For 14 crystals that contain phosphorus, the mean nearest-neighbour distance, band gap and density were calculated in VASP with LAK. The results are tabulated here. The mean atomic mass requires no calculation beyond the formula.

| crystal | structure | mean nearest-neighbour distance (Å) | mean atomic mass (u) | band gap (eV) | density (g/cm³) |
|---|---|---|---|---|---|
| TaP | I4_1md | 2.54 | 106.0 | 0.0 | 10.9 |
| TaWMoP3 | R3 | 2.49 | 92.3 | 0.0 | 10.1 |
| Ru4AsP | P4mm | 2.31 | 85.0 | 0.0 | 9.6 |
| Cd2SnPbP4 | I-4 | 2.58 | 84.3 | 0.4 | 5.1 |
| LaRu2P2 | I4/mmm | 2.53 | 80.6 | 0.0 | 7.3 |
| BaRu2P2 | I4/mmm | 2.57 | 80.3 | 0.0 | 6.5 |
| Ga2SbP | P-4m2 | 2.50 | 73.0 | 0.5 | 4.8 |
| Y3Sc3FeSbP | Pm | 2.84 | 67.8 | 0.0 | 4.8 |
| CaMg2BiP | P3m1 | 2.77 | 65.7 | 1.0 | 4.2 |
| Ga2AsP | P-4m2 | 2.43 | 61.3 | 1.7 | 4.5 |
| Ga5AsP4 | I-4m2 | 2.40 | 54.7 | 2.1 | 4.2 |
| AlInP2 | Pmn2_1 | 2.42 | 50.9 | 2.2 | 3.6 |
| TaPO5 | P4/nmm | 1.61 | 41.7 | 4.5 | 5.8 |
| Al3BP4 | P-43m | 2.19 | 27.0 | 1.7 | 2.4 |

Of all entries, TaP shows the highest density (10.9 g/cm³) and Al3BP4 the lowest density (2.4 g/cm³). A higher mean atomic mass mostly goes with a higher density in this table. One case against the trend: for CaMg2BiP the mean atomic mass is 65.7 u and the density is 4.2 g/cm³, for TaPO5 the mean atomic mass is 41.7 u and the density is 5.8 g/cm³. The higher mean atomic mass here comes with the lower density. Density is mean atomic mass over volume per atom. For CaMg2BiP the mass is larger, but the volume per atom is 26.1 Å³ against 12.0 Å³ for TaPO5, so CaMg2BiP comes out less dense. Similar mean atomic mass, different density: Ru4AsP with 85.0 u and 9.6 g/cm³, Cd2SnPbP4 with 84.3 u and 5.1 g/cm³. Of the listed crystals, 3 contain tantalum. Their mean density is 8.9 g/cm³, against 5.2 g/cm³ for the remainder.